Ionisation energy, band gap and electron affinity in a set of films that contain nitrogen

Listed here are 12 films that contain nitrogen with their ionisation energy, band gap and electron affinity, calculated at the HSEsol level using VASP. The structures used here had previously been relaxed with r2SCAN.

```
crystal           crystal structure    film  ionisation energy (eV)  band gap (eV)  electron affinity (eV)
Sn3N4(10-10)                 P6_3/m   7.6 Å                     6.5           0.44                     6.1
BN(10-10)                  wurtzite   6.6 Å                     6.5           5.55                     1.0
YWN3(001)                      C2/c  11.6 Å                     6.3           2.57                     3.7
ScIn2N3(100)                 Cmc2_1  16.0 Å                     6.2           2.16                     4.0
Al3AsPN(11-20)                 P3m1   3.7 Å                     6.1           2.42                     3.6
AlBN2(11-20)                   P3m1   8.6 Å                     6.0           3.94                     2.1
ZnSiN2(11-20)                  P3m1   7.6 Å                     6.0           2.30                     3.7
InN(10-10)                 wurtzite  12.4 Å                     5.8           0.85                     4.9
ScAl2InN4(11-20)               P3m1   6.6 Å                     5.6           2.64                     3.0
Hf2N2O(100)                    C2/m  17.7 Å                     5.6           2.99                     2.6
YSc2InN4(100)                I4/mmm   7.0 Å                     4.2           1.93                     2.3
Sc5GaN6(010)                   C2/m   4.7 Å                     3.5           0.38                     3.1
```

Sn3N4(10-10) has the largest electron affinity in the table, at 6.1 eV, while BN(10-10) has the smallest, at 1.0 eV. Where one crystal has a larger band gap than another, its electron affinity is in most cases smaller. Compared with YSc2InN4(100), YWN3(001) has a larger band gap, 2.57 eV against 1.93 eV. Its electron affinity, however, is larger: 3.7 eV for YWN3(001) and 2.3 eV for YSc2InN4(100).